This table holds 11 point defects in crystals that contain nitrogen. For each one it gives the distance to the site's neighbours, change in volume per atom and maximum gap near the Fermi level, as calculated with PBEsol in VASP.

| crystal | crystal structure | defect | mean distance to neighbours (Å) | change in volume (%) | max. gap near the Fermi level (eV) |
|---|---|---|---|---|---|
| ScInN2 | P4/mmm | Co-doped, cell of 32 atoms | 2.1339 | −2.7 | 0.5 |
| AlGaIn2N4 | P3m1 | Cd-doped, cell of 32 atoms | 2.2198 | 2.4 | 0.6 |
| YSc4InN6 | C2/m | Hf-doped, cell of 36 atoms | 2.2247 | −0.1 | 0.7 |
| Si2GeN4 | Cc | Cr-doped, cell of 28 atoms | 1.8319 | 0.2 | 0.7 |
| Sc3GaN4 | Pmmm | 25% O | 2.2302 | −1.1 | 0.8 |
| ZnSiN2 | R3m | Ga-doped, cell of 28 atoms | 1.8413 | 0.9 | 0.9 |
| Al7InN8 | P3m1 | 12.5% C | 1.9839 | 1.3 | 1.5 |
| MgSiN2 | R-3m | Au-doped, cell of 28 atoms | 2.2701 | 3.8 | 2.4 |
| Si2N2O | Cmc2_1 | Nb-doped, cell of 40 atoms | 1.9542 | 2.5 | 2.8 |
| Al2GaN3 | Cmc2_1 | S-doped, cell of 36 atoms | 2.2645 | 4.5 | 3.1 |
| AlBN2 | P3m1 | 12.5% C, −1% biaxial strain in the (0001) plane | 1.7786 | 1.0 | 3.2 |

In most cases, a crystal with a larger change in volume per atom also has a larger maximum gap near the Fermi level. This is a tendency, not a law. Among the departures from this tendency is Cd-doped AlGaIn2N4. Its change in volume per atom of 2.4 % exceeds the −1.1 % of Sc3GaN4 with 25% O, whereas its maximum gap near the Fermi level (0.6 eV) is smaller than the 0.8 eV found for Sc3GaN4 with 25% O. AlBN2 with 12.5% C has the largest maximum gap near the Fermi level in the table, 3.2 eV. Co-doped ScInN2 has the smallest, 0.5 eV.